Calculated minimum direct gaps of crystals that contain indium

The following table covers 6 crystals that contain indium. Their minimum direct gaps are not measured values but results of LDA+SOC calculations that I carried out with GPAW 26.7.0. The geometry of each crystal comes from a prior relaxation with PBE+D3(BJ). The mean atomic mass in the table is not a result of the calculations but follows from the chemical formula.

| crystal | structure | minimum direct gap (eV) | mean atomic mass (u) |
|---|---|---|---|
| GaInSe2 | P6_3mc | 0.2 | 86 |
| GaInSe2 | P-6m2 | 0.2 | 86 |
| LaInTe3 | P3m1 | 0.4 | 127 |
| Ga3InSe3S | P3m1 | 0.5 | 74 |
| Ga3InSe2S2 | P3m1 | 0.7 | 68 |
| GaInS2 | P-6m2 | 0.8 | 62 |

Where one crystal has a larger minimum direct gap than another, its mean atomic mass is in most cases lower. Compared with GaInSe2 (P6_3mc), LaInTe3 has a larger minimum direct gap, 0.4 eV against 0.2 eV. Its mean atomic mass, however, is higher: 127 u for LaInTe3 and 86 u for GaInSe2 (P6_3mc). Of the crystals in the table, 3 contain sulfur. Their mean minimum direct gap is 0.7 eV, compared with 0.3 eV for the remaining ones.